The formation energy and effective electron mass of crystals of four elements

Below are calculated values for 20 crystals of four elements. The table gives the formation energy and effective electron mass, computed with PBE in VASP 6.6.1.

| crystal | structure | formation energy (eV/atom) | electron mass (mₑ) |
|---|---|---|---|
| Al2GaSbAs2 | Cm | -0.3236 | 0.061 |
| Al3GaSb2P2 | P-4m2 | -0.3262 | 0.144 |
| GaTlTeSe | Amm2 | -0.4558 | 0.395 |
| ZnAg2SiS4 | I-42m | -0.4669 | 0.194 |
| MgBeCd2Te4 | Cm | -0.4898 | 0.115 |
| Li4Zn3CdAs4 | P-43m | -0.5069 | 0.031 |
| NaLiCu2Te2 | P-3m1 | -0.5082 | 0.121 |
| KNaAg2Se2 | Cm | -0.6267 | 0.196 |
| CaZnPI | R3m | -0.9647 | 0.514 |
| Cs2Au2Br5Cl | Fmm2 | -1.0103 | 0.264 |
| Mg5ZnSe5S | Pm | -1.1674 | 0.199 |
| Ba2SiN2Cl2 | C2/m | -1.3686 | 0.512 |
| YPb2BiO6 | Fm-3m | -1.5631 | 0.332 |
| Li2MgSb2O7 | I4/mmm | -1.6640 | 0.342 |
| BaPbCl2F2 | R-3m | -2.2967 | 1.003 |
| TaInSi2O8 | I-4m2 | -2.4884 | 1.504 |
| LiMg6GaO8 | P4/mmm | -2.5091 | 0.428 |
| RbKMnF4 | I4mm | -2.6171 | 0.517 |
| Ba2SrTi3O9 | P-3m1 | -3.1050 | 0.591 |
| La2LuAlO6 | P4/mmm | -3.2201 | 0.704 |

The effective electron mass and the formation energy tend to move in opposite directions. A larger effective electron mass usually comes with a lower formation energy. GaTlTeSe and KNaAg2Se2 go against this. GaTlTeSe has a larger effective electron mass (0.395 mₑ against 0.196 mₑ), yet its formation energy is higher (-0.4558 eV/atom against -0.6267 eV/atom). A similar effective electron mass does not mean a similar formation energy. Ba2SiN2Cl2 has 0.512 mₑ and RbKMnF4 has 0.517 mₑ, but their formation energies are -1.3686 eV/atom and -2.6171 eV/atom.